# Band gap and effective hole mass of single layers

I used GPAW 26.7.0 with GLLB-SC to calculate the band gap and effective hole mass of 6 single layers, and the table lists the results. All structures had first been relaxed using PBEsol.

| crystal | band gap (eV) | hole mass (mₑ) |
|---|---|---|
| Ga2Sb2Te2SeS3 | 1.2 | 0.27 |
| PbTe | 1.4 | 0.47 |
| HgSbSe2S | 1.6 | 0.32 |
| InBCO | 1.9 | 0.38 |
| As2S3 | 3.5 | 0.64 |
| AsCl3 | 4.7 | 2.91 |

A larger effective hole mass usually goes together with a larger band gap in this table. The tendency does not hold for PbTe and HgSbSe2S. The effective hole mass is 0.47 mₑ for PbTe and 0.32 mₑ for HgSbSe2S, so it is larger for PbTe, whereas the band gap of PbTe (1.4 eV) is smaller than that of HgSbSe2S (1.6 eV). Of the crystals in the table, AsCl3 has the largest band gap (4.7 eV) and Ga2Sb2Te2SeS3 the smallest (1.2 eV).